### Point defects in crystals that contain sulfur: maximum gap near the Fermi level and change in volume per atom

For 8 point defects in crystals that contain sulfur, the table gives the maximum gap near the Fermi level and change in volume per atom as calculated with r2SCAN+D3(BJ). The calculations were run in the unnamed code.

```
crystal  crystal structure                      defect  max. gap near the Fermi level (eV)  change in volume (%)
NbS3                   P-1   W-doped, cell of 32 atoms                                0.25                −1.526
Sb2AsS2               C2/m  Al-doped, cell of 30 atoms                                0.32                −0.634
InS                   Pnnm  Sn-doped, cell of 32 atoms                                0.76                −1.028
As2S3                 C2/m                    12.5% Sn                                0.81                 0.912
Cd4Te3S               Pmm2  Al-doped, cell of 32 atoms                                1.09                −0.208
HfS3                P2_1/m  Nb-doped, cell of 48 atoms                                1.11                −0.656
SnS2                  R-3m  Be-doped, cell of 36 atoms                                1.29                −0.243
ZnS                 P6_3mc  Cl-doped, cell of 36 atoms                                2.46                 2.161
```

Looking down the columns, the crystals with the larger maximum gap near the Fermi level usually also have the larger change in volume per atom. This does not hold for Nb-doped HfS3 and As2S3 with 12.5% Sn. Although Nb-doped HfS3 has a larger maximum gap near the Fermi level, 1.11 eV against 0.81 eV, its change in volume per atom of −0.656 % is smaller than the 0.912 % of As2S3 with 12.5% Sn. The smallest change in volume per atom belongs to W-doped NbS3, at −1.526 %. The largest belongs to Cl-doped ZnS, at 2.161 %.